# Formation energy, bulk modulus and shear modulus of crystals that contain nickel

Below are the formation energy, bulk modulus and shear modulus of 9 crystals that contain nickel. Each value was computed with MACE-MPA-0 in MACE.

| crystal | formation energy (eV/atom) | bulk modulus (GPa) | shear modulus (GPa) |
|---|---|---|---|
| V3CoNi3Si (Pm) | -0.257 | 187 | 47.0 |
| MnFe2Ni9 (P4/mmm) | -0.106 | 201 | 101.4 |
| Ni5Pd (P2/m) | 0.041 | 203 | 86.1 |
| FeNi2Pd2Pt (C2) | -0.047 | 190 | 78.9 |
| CoNiSiGe (Pmn2_1) | -0.404 | 161 | 76.1 |
| Al5CoNi4 (P4/m) | -0.645 | 174 | 76.1 |
| NiRuSi2 (P2_1) | -0.571 | 199 | 85.3 |
| MnFe3NiPt3 (P2/m) | -0.208 | 201 | 82.6 |
| BaNi2AsP (Cmmm) | -0.732 | 64 | 29.2 |

There is a general tendency for the bulk modulus to be higher where the formation energy is higher. The tendency does not hold for V3CoNi3Si and NiRuSi2. The formation energy of V3CoNi3Si, -0.257 eV/atom, is higher than that of NiRuSi2, -0.571 eV/atom, but its bulk modulus, 187 GPa, is lower than the 199 GPa of NiRuSi2.